# Computed maximum zone-centre phonon frequency without LO shift, volume per atom, density and minimum optical phonon frequency for crystals of space group P4mm

Here you'll find 10 crystals of space group P4mm. For each, the maximum zone-centre phonon frequency without LO shift, volume per atom, density and minimum optical phonon frequency were calculated with PBEsol in GPAW.

| crystal | max. phonon at Γ, no LO shift (cm⁻¹) | volume per atom (Å³) | density (g/cm³) | min. optical phonon at Γ (cm⁻¹) |
|---|---|---|---|---|
| Rb2Ca2SbAs | 209 | 36.897 | 3.4 | 41.77 |
| SrHfSb2Te2 | 155 | 27.515 | 7.7 | 51.38 |
| BaIn2Si2 | 294 | 30.683 | 4.6 | 53.05 |
| Na2Zn2SeC | 485 | 17.237 | 4.3 | 71.66 |
| NaScCdHg | 176 | 22.523 | 7.0 | 72.63 |
| K2Mg2SbP | 302 | 27.703 | 2.8 | 85.66 |
| KTi2PC | 595 | 21.401 | 2.8 | 86.40 |
| NaTi2PC | 605 | 18.628 | 2.9 | 105.17 |
| NbAlCuAg | 327 | 14.989 | 8.1 | 124.01 |
| TiWGe2 | 333 | 15.268 | 10.2 | 126.86 |

The largest volume per atom in the table belongs to Rb2Ca2SbAs, at 36.897 Å³, and the smallest volume per atom belongs to NbAlCuAg, at 14.989 Å³. On the whole, a larger volume per atom goes along with a lower minimum optical phonon frequency in this table.

K2Mg2SbP doesn't follow this tendency: its volume per atom is larger than that of Na2Zn2SeC (27.703 Å³ against 17.237 Å³), yet its minimum optical phonon frequency is higher (85.66 cm⁻¹ against 71.66 cm⁻¹). On average, the volume per atom is 30.705 Å³ for the 3 crystals that contain antimony and 20.104 Å³ for the rest.